Calculations with PBEsol+DMFT in w2dynamics were carried out for 8 crystals that contain tellurium, and the resulting maximum lasting d-shell moment and maximum instantaneous d-shell moment are collected below. Prior to these calculations, the structures had been relaxed with rVV10. The DMFT results are for the paramagnetic state at 600 K. Mean atomic masses are given for reference and were obtained from the formulae, not from the calculations.

| crystal | structure | mean atomic mass (u) | max. lasting moment of a d shell (μB) | max. instantaneous moment of a d shell (μB) |
|---|---|---|---|---|
| Mo3Te5Se | R3 | 111.65 | 0.1 | 1.81 |
| Ti3Te5Se | R3 | 95.62 | 0.1 | 1.53 |
| Zr2TiWTe8 | C2/m | 119.58 | 0.1 | 1.57 |
| TiTe2 | R3m | 101.02 | 0.1 | 1.53 |
| VTe2 | CdI2 type | 102.05 | 1.2 | 2.21 |
| ZnCoTe2 | P-4m2 | 94.88 | 2.8 | 2.86 |
| VCrTe4 | P-3m1 | 102.22 | 3.2 | 3.44 |
| CrTe2 | CdI2 type | 102.40 | 3.2 | 3.45 |

Among the 3 crystals that contain titanium, the maximum instantaneous d-shell moment averages 1.54 μB, against 2.75 μB among the others. A larger maximum instantaneous d-shell moment mostly goes with a larger maximum lasting d-shell moment.